The volume per atom, band gap and density of crystals that contain tellurium

The table below gives the volume per atom, band gap and density of 13 crystals that contain tellurium, calculated with PBEsol in VASP.

| crystal | structure | volume per atom (Å³) | band gap (eV) | density (g/cm³) |
|---|---|---|---|---|
| Cs2SiTe4 | P-1 | 42.440 | 1.19 | 4.50 |
| KLaSn2Te6 | P4/mmm | 36.263 | 0.00 | 5.41 |
| MgZnCd3Te5 | Cm | 32.701 | 1.01 | 5.41 |
| MnHgTe2 | R3m | 32.207 | 0.00 | 6.58 |
| Cd2TeSe | R3m | 31.162 | 0.15 | 5.75 |
| K2TeBr3Cl3 | R3m | 31.160 | 2.07 | 3.27 |
| Li2AlInTe4 | I-4 | 30.963 | 1.76 | 4.47 |
| Pb4TeSeS2 | Fmm2 | 30.578 | 0.00 | 7.46 |
| MgCd3Te2SeS | Pmm2 | 29.671 | 0.74 | 5.09 |
| Cd2SnTe3 | I4/mmm | 28.226 | 0.00 | 7.12 |
| YTe | rock salt | 28.113 | 0.00 | 6.39 |
| Mg8Cd2TeSeS8 | Pm | 24.277 | 1.24 | 3.02 |
| Li3Fe3TeO8 | R-3m | 10.300 | 0.00 | 4.77 |

The band gaps and densities broadly run in opposite directions: crystals with a larger band gap mostly show a lower density. Compare Cd2TeSe with Li3Fe3TeO8: the band gap is 0.15 eV for Cd2TeSe and 0.00 eV for Li3Fe3TeO8, so larger for Cd2TeSe, whereas the density of Cd2TeSe, 5.75 g/cm³, is higher than that of Li3Fe3TeO8, 4.77 g/cm³.